Calculated surface energy and minimum direct gap of films with (11-20) faces

Each row of the table is one of 18 films with (11-20) faces, with its surface energy and minimum direct gap as obtained from PBE calculations in VASP 6.6.1.

\begin{tabular}{lrrrr}
\hline
crystal & crystal structure & film & surface energy (J/m²) & minimum direct gap (eV) \\
\hline
ZnS(11-20) & R3m & 7.7 Å & 0.38 & 2.537 \\
Zn3CdS4(11-20) & P3m1 & 5.9 Å & 0.37 & 2.357 \\
MgZn3Se2S2(11-20) & P3m1 & 8.0 Å & 0.31 & 2.334 \\
AlGa2In2P5(11-20) & R3m & 4.0 Å & 0.51 & 2.053 \\
Mg2Cd2TeSe3(11-20) & P3m1 & 8.8 Å & 0.26 & 1.889 \\
InAs(11-20) & wurtzite & 4.4 Å & 0.34 & 1.802 \\
ScAlN2(11-20) & P3m1 & 5.0 Å & 1.54 & 1.746 \\
Cd2HgSeS2(11-20) & P3m1 & 4.3 Å & 0.19 & 1.700 \\
In2AsP(11-20) & R3m & 4.3 Å & 0.40 & 1.681 \\
AlBPN(11-20) & P3m1 & 9.5 Å & 1.22 & 1.596 \\
LiGaSe2(11-20) & R3m & 6.1 Å & 0.25 & 1.453 \\
NaS(11-20) & P6\_3/mmc & 6.8 Å & 0.39 & 1.305 \\
In2CO(11-20) & R3m & 3.7 Å & 0.74 & 1.100 \\
AlInSbP(11-20) & R3m & 8.5 Å & 0.28 & 1.007 \\
ZnSnO3(11-20) & R3c & 8.0 Å & 1.21 & 0.905 \\
B2PN(11-20) & R3m & 7.3 Å & 0.49 & 0.852 \\
GeTe(11-20) & R3m & 8.5 Å & 0.22 & 0.850 \\
Ga2In3Sb4As(11-20) & R3m & 6.8 Å & 0.40 & 0.600 \\
\hline
\end{tabular}

Of the crystals in the table, ZnS(11-20) has the largest minimum direct gap, at 2.537 eV, and Ga2In3Sb4As(11-20) has the smallest, at 0.600 eV. For these crystals, the surface energy does not follow the minimum direct gap in any clear way. Among the crystals, 5 contain sulfur. Their mean minimum direct gap is 2.047 eV, compared with 1.349 eV for the remaining ones.